# Crystals of space group P-3m1 and their band gaps

This table gives band gaps for 8 crystals of space group P-3m1. The values are not measured. They were calculated with PBEsol, using Quantum ESPRESSO 7.5. The structures used here are not relaxed with the same method. They were relaxed earlier with PBE. Unlike the other columns, the mean atomic mass is fixed by the formula and needs no calculation.

```
crystal     band gap (eV)  mean atomic mass (u)
AlFe2Co3             0.00                    53
AlInCu2O4            0.54                    42
TaNbC2               0.00                    74
NbMo3N4              0.00                    55
Ga3Ni2               0.00                    65
LaScO3               2.97                    46
AlInCu2S4            1.07                    50
AlInCu2Se4           0.39                    73
```

In general, the mean atomic mass is lower where the band gap is larger, although there are exceptions. Compare AlInCu2Se4 and AlFe2Co3. AlInCu2Se4 has the larger band gap, 0.39 eV against 0.00 eV. Its mean atomic mass, however, is higher: 73 u against 53 u. Consider the series AlInCu2O4 0.54 eV, AlInCu2S4 1.07 eV, AlInCu2Se4 0.39 eV. One element is replaced by the next one down the same group, but the band gap does not change in one direction only.